### Table of transverse speed of sound, elastic constant C13 and minimum optical phonon frequency for crystals of space group P-6m2

Below are 8 crystals of space group P-6m2. For each, the table gives transverse speed of sound, elastic constant C13 and minimum optical phonon frequency as calculated with PBEsol in GPAW 26.7.0.

\begin{tabular}{lrrr}
\hline
crystal & transverse speed of sound (km/s) & C13 (GPa) & min. optical phonon at Γ (cm⁻¹) \\
\hline
CsSn2AsBr2 & 1.54 & 25.27 & 39.6 \\
RbSn2AsBr2 & 1.59 & 25.53 & 43.4 \\
KSn2AsBr2 & 1.65 & 25.87 & 48.2 \\
NaSn2AsBr2 & 1.65 & 25.41 & 46.2 \\
Na6BiSb & 1.92 & 4.28 & 38.6 \\
MgZnSe2 & 1.98 & 35.54 & -100.9 \\
Al2CuPt & 2.38 & 114.77 & 83.0 \\
TaRuGe & 2.69 & 107.84 & 115.5 \\
\hline
\end{tabular}

TaRuGe has the highest transverse speed of sound in the table, 2.69 km/s. CsSn2AsBr2 has the lowest transverse speed of sound, 1.54 km/s. A higher transverse speed of sound mostly goes with a higher elastic constant C13 in this table. Compare Na6BiSb with RbSn2AsBr2. Na6BiSb has the higher transverse speed of sound (1.92 km/s against 1.59 km/s), but its elastic constant C13 is lower (4.28 GPa against 25.53 GPa). Mean transverse speed of sound: 1.61 km/s for the 4 crystals that contain bromine, 2.24 km/s for the rest. A negative value in this table stands for an imaginary phonon frequency. It means the structure is not stable in this form.